This page gathers volume per atom, density and band gap for 9 crystals of space group P3. None of these numbers are measured. They come from PBEsol calculations run in VASP 6.6.1.

```
crystal       volume per atom (Å³)  density (g/cm³)  band gap (eV)
Ta3W2MoN6                   11.024             13.7           0.00
Ta2NbN3                     11.238             12.2           0.00
Hf4Ta5MoSi6                 16.407             11.9           0.00
GaIn4BN6                    12.758              6.8           0.28
Y6AlGaCd2S14                20.445              4.4           2.10
Si6Ge2Sn3C                  21.392              4.4           0.00
WSi2GeO8                    18.028              3.4           0.00
Na6Se5O                     24.380              3.1           0.00
HfTi2GeO8                   24.442              2.7           3.56
```

The highest density in the table belongs to Ta3W2MoN6 (13.7 g/cm³). The lowest density belongs to HfTi2GeO8 (2.7 g/cm³). Crystals with a higher density tend to have a smaller volume per atom, though not in every case. An example that breaks the pattern: Si6Ge2Sn3C (density 4.4 g/cm³, volume per atom 21.392 Å³) and WSi2GeO8 (density 3.4 g/cm³, volume per atom 18.028 Å³). Although the density of Si6Ge2Sn3C is higher, its volume per atom is larger. Although the atoms of Si6Ge2Sn3C take up more room than those of WSi2GeO8, Si6Ge2Sn3C is the denser of the two. Its mean atomic mass of 56.8 u, against 36.7 u for WSi2GeO8, more than makes up for the larger volume per atom.